Crystals that contain lead, with calculated longitudinal speed of sound and density

Calculated data: longitudinal speed of sound and density of 9 crystals that contain lead. Method: PBE. Program: the unnamed code. Some of these crystals exist only on paper. Calculations of this kind cannot tell which ones can be made.

```json
[
  {"crystal": "Li7Pb2", "structure": "Cmmm", "longitudinal speed of sound (km/s)": 3.3, "density (g/cm³)": 4.56},
  {"crystal": "Ge3PbTeSe3", "structure": "Cm", "longitudinal speed of sound (km/s)": 2.9, "density (g/cm³)": 5.83},
  {"crystal": "GePb4Te2Se3", "structure": "Cm", "longitudinal speed of sound (km/s)": 2.5, "density (g/cm³)": 7.40},
  {"crystal": "BaSrPb2O6", "structure": "Cmmm", "longitudinal speed of sound (km/s)": 4.7, "density (g/cm³)": 7.67},
  {"crystal": "Pb4TeSe3", "structure": "R3m", "longitudinal speed of sound (km/s)": 2.5, "density (g/cm³)": 7.75},
  {"crystal": "BaPbO3", "structure": "cubic perovskite", "longitudinal speed of sound (km/s)": 4.7, "density (g/cm³)": 7.92},
  {"crystal": "HfTi2PbO6", "structure": "P4/mmm", "longitudinal speed of sound (km/s)": 5.0, "density (g/cm³)": 8.13},
  {"crystal": "NbAlPb2O6", "structure": "Amm2", "longitudinal speed of sound (km/s)": 4.9, "density (g/cm³)": 8.29},
  {"crystal": "TlPb", "structure": "R-3m", "longitudinal speed of sound (km/s)": 2.0, "density (g/cm³)": 10.84}
]
```

The highest density is that of TlPb, at 10.84 g/cm³. The lowest density is that of Li7Pb2, at 4.56 g/cm³. Longitudinal speed of sound says little about density in this set. No clear pattern shows.